### Selected crystals of space group P4/mmm and their calculated Debye temperature, elastic constant C44 and mean nearest-neighbour distance

This table gives calculated values of the Debye temperature, elastic constant C44 and mean nearest-neighbour distance for 9 crystals of space group P4/mmm. The calculations used PET-OMAD-S and were carried out in UPET.

| crystal | elastic Debye temperature (K) | C44 (GPa) | mean nearest-neighbour distance (Å) |
|---|---|---|---|
| Cd3SnTe4 | 193 | 15 | 3.00 |
| HfTaMo2 | 221 | 32 | 2.78 |
| NaSc2AgTe4 | 233 | 15 | 2.92 |
| AlCuRh2 | 416 | 123 | 2.55 |
| TaNbRu6 | 423 | 162 | 2.72 |
| Ta2Al5Cu | 429 | 88 | 2.69 |
| NbAlRh2 | 439 | 112 | 2.61 |
| HfWC2 | 479 | 113 | 2.22 |
| VPd | 485 | 137 | 2.65 |

In general, the Debye temperature tends to be higher where the elastic constant C44 is higher. TaNbRu6 and HfWC2 do not follow the tendency. The elastic constant C44 is 162 GPa for TaNbRu6 and 113 GPa for HfWC2, so higher for TaNbRu6, while the Debye temperature of TaNbRu6 (423 K) is lower than that of HfWC2 (479 K).